Net spin moment per atom, mean nearest-neighbour distance and density of crystals of space group Cmmm

We look at the net spin moment per atom, mean nearest-neighbour distance and density of 6 crystals of space group Cmmm. The numbers are calculated, not measured. The method is PBE, and the program is VASP.

```
crystal   net moment per atom (μB)  mean nearest-neighbour distance (Å)  density (g/cm³)
MnZnF4                        0.83                               2.0820            4.211
TiRuO4                        0.22                               1.9734            5.452
Mn3FeNi4                      2.07                               2.5159            7.753
Fe7Ni                         2.08                               2.4498            8.194
Fe7Pd                         2.17                               2.4502            8.489
CoNiPt2                       0.85                               2.6516           15.670
```

The density and the mean nearest-neighbour distance tend to go together. A higher density mostly comes with a larger mean nearest-neighbour distance. An exception appears with TiRuO4 and MnZnF4. Of the two, TiRuO4 has the higher density: 5.452 g/cm³ versus 4.211 g/cm³. Its mean nearest-neighbour distance, however, is smaller: 1.9734 Å versus 2.0820 Å. The mean nearest-neighbour distance is largest for CoNiPt2 (2.6516 Å). It is smallest for TiRuO4 (1.9734 Å).